Here are calculated elastic constant C12, elastic constant C33 and elastic constant C13 for 12 crystals of two elements. The calculations were done with AM05 in SIESTA.

| crystal | structure | C12 (GPa) | C33 (GPa) | C13 (GPa) |
|---|---|---|---|---|
| NaAg2 | P6/mmm | 51.0 | 126.8 | 18.93 |
| BSb | wurtzite | 44.2 | 255.7 | 22.25 |
| GaAs | wurtzite | 41.7 | 148.3 | 27.22 |
| CdSe | wurtzite | 41.6 | 78.8 | 34.80 |
| NaAu2 | P6/mmm | 85.1 | 183.3 | 37.40 |
| ZrO2 | P4_2/nmc | 219.8 | 333.9 | 73.97 |
| InN | wurtzite | 94.8 | 191.5 | 76.28 |
| PtSb | NiAs type | 120.4 | 250.2 | 103.21 |
| AlN | wurtzite | 134.4 | 355.8 | 104.69 |
| NbP | WC type | 123.8 | 417.1 | 160.46 |
| WN2 | P6_3/mmc | 196.8 | 1011.0 | 219.60 |
| WN | WC type | 213.2 | 768.3 | 284.61 |

The highest elastic constant C12 in the table belongs to ZrO2 (219.8 GPa), the lowest to CdSe (41.6 GPa). I see a general tendency for a higher elastic constant C12 to go with a higher elastic constant C33. One exception is NaAu2: its elastic constant C12 is higher than that of BSb (85.1 GPa against 44.2 GPa), yet its elastic constant C33 is lower (183.3 GPa against 255.7 GPa). I also found ZrO2 and NbP going against it. With 219.8 GPa against 123.8 GPa, ZrO2 has a higher elastic constant C12 than NbP, while its elastic constant C33 of 333.9 GPa is lower than that of NbP, which is 417.1 GPa. The 4 crystals that contain nitrogen have a mean elastic constant C12 of 159.8 GPa. The others average 91.0 GPa.